Band gap and formation energy of crystals that contain gallium

The table below lists the band gap and formation energy of 11 crystals that contain gallium, calculated with r2SCAN in VASP 6.6.1. No calculation was needed for the mean atomic mass, which followed from the formula.

| crystal | structure | band gap (eV) | mean atomic mass (u) | formation energy (eV/atom) |
|---|---|---|---|---|
| Al3GaBiAs3 | R3m | 0.00 | 73 | -0.37 |
| TaGaC2 | P6_3mc | 0.70 | 69 | 0.14 |
| La3Ga2InPt3 | Amm2 | 0.00 | 140 | -1.12 |
| Al4Ga3As6N | R3m | 0.28 | 56 | -0.46 |
| GaAl3N4 | R-3m | 3.83 | 26 | -1.18 |
| AlGa3P3N | Pmm2 | 0.99 | 43 | -0.54 |
| Ga4AsN3 | Cm | 0.00 | 49 | -0.31 |
| Al3GaO6 | Cm | 4.52 | 25 | -3.04 |
| GaAuHg2Se3S | Cm | 0.00 | 117 | -0.32 |
| GaIn2Sb3 | Pm | 0.00 | 111 | -0.22 |
| Hf2NbGaO8 | I-4 | 3.46 | 54 | -3.25 |

Crystals with a higher mean atomic mass generally had a smaller band gap. The trend did not hold for TaGaC2 compared with Ga4AsN3. Although TaGaC2 had the higher mean atomic mass (69 u versus 49 u), its band gap (0.70 eV) was larger than that of Ga4AsN3 (0.00 eV). Of the entries, 3 contain arsenic. Their mean band gap was 0.09 eV, against 1.69 eV for the others.